# Comparing density and volume per atom in crystals that contain cadmium

Using SevenNet with SevenNet-l3i5, the density and volume per atom were calculated for 10 crystals that contain cadmium. The table below shows what came out. We should keep in mind that the mean atomic mass is not a calculated result. It is simply read off from the formula.

\begin{tabular}{lrrrr}
\hline
crystal & structure & density (g/cm³) & volume per atom (Å³) & mean atomic mass (u) \\
\hline
ZnCdRh4O8 & F-43m & 7.0 & 12.2 & 51.2 \\
MgZnCdCuO4 & Pm & 5.1 & 13.3 & 41.2 \\
Mg3Zn2Cd3O8 & Pmm2 & 6.1 & 11.3 & 41.8 \\
MgCd2S3 & Imm2 & 3.8 & 25.1 & 57.6 \\
Sc2CdO4 & I-4 & 3.6 & 17.5 & 38.0 \\
CdSnP2 & P-4m2 & 4.6 & 26.3 & 73.3 \\
ZnCd5O6 & P31m & 6.2 & 16.2 & 60.3 \\
CdFe2Ru & Heusler & 9.2 & 14.7 & 81.3 \\
Zn2CdSe2S & P3m1 & 4.9 & 24.5 & 72.2 \\
ZnCdHgS3 & Imm2 & 5.4 & 24.4 & 79.1 \\
\hline
\end{tabular}

The volume per atom spans a range from 11.3 Å³ for Mg3Zn2Cd3O8 up to 26.3 Å³ for CdSnP2. These are the smallest and largest values in the table. As a rule, crystals with a higher density have a smaller volume per atom, though the rule does not hold in every case. CdFe2Ru does not follow this pattern. Its density of 9.2 g/cm³ is higher than the 6.1 g/cm³ of Mg3Zn2Cd3O8, yet its volume per atom, 14.7 Å³, is larger than that of Mg3Zn2Cd3O8 (11.3 Å³). Why is CdFe2Ru the denser of the two, even though its volume per atom is larger? The answer is the mass of its atoms. On average they weigh 81.3 u, against 41.8 u for Mg3Zn2Cd3O8. Density is the mean atomic mass divided by the volume per atom, so the heavier atoms more than make up for the extra room. On average, the volume per atom is 14.1 Å³ for the 5 crystals that contain oxygen and 23.0 Å³ for all the others.